Computed densities of states near the Fermi level of selected crystals that contain germanium

For 7 crystals that contain germanium, densities of states near the Fermi level were computed at the WC level using Quantum ESPRESSO 7.5 and are summarized in the table. Structural relaxation was performed with r2SCAN before the property calculations. The mean atomic mass column is obtained from composition alone, not from the calculations.

| crystal | mean atomic mass (u) | DOS within 0.2 eV of the Fermi level (states/eV per atom) |
|---|---|---|
| Ni2SiGe (Pmc2_1) | 54.53 | 0.297 |
| CoPd3Si3Ge (Pm) | 66.88 | 0.278 |
| ScRhGe (P-62m) | 73.50 | 0.417 |
| Pd2SiGe (Pmc2_1) | 78.39 | 0.290 |
| CoPt3Si3Ge (Pm) | 100.13 | 0.294 |
| Pt6Si2Ge (Fmmm) | 144.36 | 0.262 |
| In2CdGeBi4 (I-42m) | 156.32 | 0.132 |

Among the listed crystals, density of states near the Fermi level is highest for ScRhGe (0.417 states/eV per atom) and lowest for In2CdGeBi4 (0.132 states/eV per atom). A higher mean atomic mass is mostly accompanied by a lower density of states near the Fermi level. Compared with CoPd3Si3Ge, CoPt3Si3Ge has a higher mean atomic mass (100.13 u against 66.88 u), while its density of states near the Fermi level is higher (0.294 states/eV per atom against 0.278 states/eV per atom).